The table lists the density and volume per atom of 11 crystals of three elements, calculated with PBE in VASP 6.6.1. The column for mean atomic mass followed from the composition alone and did not depend on the calculations.

```json
[
  {"crystal": "KTmI4", "structure": "I4/mmm", "density (g/cm³)": 2.7, "mean atomic mass (u)": 119.3, "volume per atom (Å³)": 72.5},
  {"crystal": "BaTlN", "structure": "Cmmm", "density (g/cm³)": 5.6, "mean atomic mass (u)": 118.6, "volume per atom (Å³)": 35.5},
  {"crystal": "In3Sb2As", "structure": "Pmm2", "density (g/cm³)": 6.6, "mean atomic mass (u)": 110.5, "volume per atom (Å³)": 27.7},
  {"crystal": "BiAsS", "structure": "P6_3/mmc", "density (g/cm³)": 7.6, "mean atomic mass (u)": 105.3, "volume per atom (Å³)": 23.1},
  {"crystal": "Cd2SeS", "structure": "P-4m2", "density (g/cm³)": 5.0, "mean atomic mass (u)": 84.0, "volume per atom (Å³)": 28.0},
  {"crystal": "Ta2SiO3", "structure": "P3m1", "density (g/cm³)": 9.2, "mean atomic mass (u)": 73.0, "volume per atom (Å³)": 13.2},
  {"crystal": "Rb2AgS2", "structure": "I4/mmm", "density (g/cm³)": 3.3, "mean atomic mass (u)": 68.6, "volume per atom (Å³)": 34.3},
  {"crystal": "Be2Cd2S", "structure": "Pmmm", "density (g/cm³)": 4.2, "mean atomic mass (u)": 55.0, "volume per atom (Å³)": 22.0},
  {"crystal": "Li2Ge4N", "structure": "P4/mmm", "density (g/cm³)": 4.6, "mean atomic mass (u)": 45.5, "volume per atom (Å³)": 16.3},
  {"crystal": "KNbO2", "structure": "P-3m1", "density (g/cm³)": 5.2, "mean atomic mass (u)": 41.0, "volume per atom (Å³)": 13.2},
  {"crystal": "LiNbO3", "structure": "R-3c", "density (g/cm³)": 4.5, "mean atomic mass (u)": 29.6, "volume per atom (Å³)": 10.8}
]
```

The volume per atom ranged from 10.8 Å³ for LiNbO3 to 72.5 Å³ for KTmI4. A higher mean atomic mass was, as a rule, accompanied by a larger volume per atom. The comparison of BiAsS with Rb2AgS2 ran counter to this: a mean atomic mass of 105.3 u against 68.6 u came with a volume per atom of 23.1 Å³ against 34.3 Å³, so the volume per atom of BiAsS was smaller. For KTmI4 and BaTlN, the mean atomic mass was almost equal (119.3 u against 118.6 u), whereas the volume per atom differed clearly (72.5 Å³ against 35.5 Å³). For the 3 crystals that contain oxygen, the mean volume per atom came to 12.4 Å³. For the remaining crystals it came to 32.4 Å³.